## Table of effective hole mass, density and effective electron mass for crystals of four elements

Please find below the effective hole mass, density and effective electron mass of 11 crystals of four elements, which I calculated with PBE in CP2K.

```
crystal      structure  hole mass (mₑ)  density (g/cm³)  electron mass (mₑ)
Ga4In2As3P3         Cm             0.1              4.7                0.03
YAlIn2N4          P3m1             0.3              5.4                0.13
LiZn3SbO6         R-3c             2.0              5.1                0.20
K4AgAuBi2         C2/m             1.1              4.9                0.20
MgSnC2N4          C2/m             0.4              3.3                0.35
LuGaAg2O4           P1             2.1              7.6                0.36
Ga2B3P2N3           Cm             0.4              4.3                0.40
Zr2HfSnO8        I-42m             1.6              7.2                0.77
LuAlBi2O6           R3             1.3              7.3                1.08
YV2BiO8            I-4             1.5              5.7                2.23
Lu2VAsO8         I-4m2             4.7              6.4                2.30
```

The density ranges from 3.3 g/cm³ for MgSnC2N4 to 7.6 g/cm³ for LuGaAg2O4. The effective hole mass and the density tend to rise together: crystals with a larger effective hole mass mostly show a higher density. An exception can be seen in LiZn3SbO6, whose effective hole mass (2.0 mₑ) is larger than that of LuAlBi2O6 (1.3 mₑ), while its density (5.1 g/cm³) is lower than that of LuAlBi2O6 (7.3 g/cm³). It should be kept in mind that PBE usually yields slightly larger volumes than measured, and hence slightly low densities.